For 8 crystals that contain molybdenum we calculated the density and mean nearest-neighbour distance with PET-OMAD-S in UPET, and the results are in the table below. Keep in mind that the mean atomic mass is worked out from the formula alone.

```
crystal            density (g/cm³)  mean nearest-neighbour distance (Å)  mean atomic mass (u)
Ta3Mo (P4/mmm)                15.6                                 2.80                159.70
NbMo (CsCl type)               9.6                                 2.77                 94.43
TiCoAuMo (P4mm)               11.5                                 2.60                 99.93
ZrHf2MoSi8 (C222)              7.0                                 2.58                 64.07
NiRhMo6 (Pm-3)                10.5                                 2.47                 92.16
Mo2N (I4_1/amd)                9.7                                 2.07                 68.64
MoC (P6_3/mmc)                 7.6                                 2.06                 53.98
MoSnO5 (Pmc2_1)                4.4                                 1.84                 42.09
```

Of all crystals in the table, Ta3Mo has the largest mean nearest-neighbour distance (2.80 Å) and MoSnO5 the smallest mean nearest-neighbour distance (1.84 Å). On the whole, the mean nearest-neighbour distance and the mean atomic mass go up together: a larger mean nearest-neighbour distance tends to come with a higher mean atomic mass. NbMo and TiCoAuMo do not follow this. The mean nearest-neighbour distance of NbMo is larger (2.77 Å versus 2.60 Å), but its mean atomic mass of 94.43 u is lower than the 99.93 u of TiCoAuMo. Compare Ta3Mo and NbMo. Their mean nearest-neighbour distances are close, 2.80 Å and 2.77 Å, while their mean atomic masses are clearly apart, 159.70 u and 94.43 u.